Band gap and effective hole mass of crystals that contain oxygen

Calculations with SCAN in VASP give the band gap and effective hole mass of the 6 crystals that contain oxygen shown in the table. Structural relaxation was carried out separately, with PBE, prior to these calculations. The mean atomic mass follows from the formula alone and is not computed.

```
crystal     structure  band gap (eV)  mean atomic mass (u)  hole mass (mₑ)
HfTiPb2O6        P4mm          2.816                  73.7            0.57
CaHfTiPbO6    P-42_1m          2.272                  57.0            1.52
Li6CdO4      P4_2/nmc          3.254                  19.8            1.87
Li2CoRhO4        C2/m          1.732                  30.0            2.96
SiCO4             I-4          7.509                  17.3            3.62
CaV2O6           C2/m          2.971                  26.4            5.66
```

Crystals with a larger band gap tend to have a lower mean atomic mass. The trend does not hold for every pair. HfTiPb2O6 has the larger band gap (2.816 eV against 1.732 eV), yet its mean atomic mass is higher than that of Li2CoRhO4 (73.7 u against 30.0 u). At one end of the band gap range stands SiCO4 with 7.509 eV. At the other end stands Li2CoRhO4 with 1.732 eV.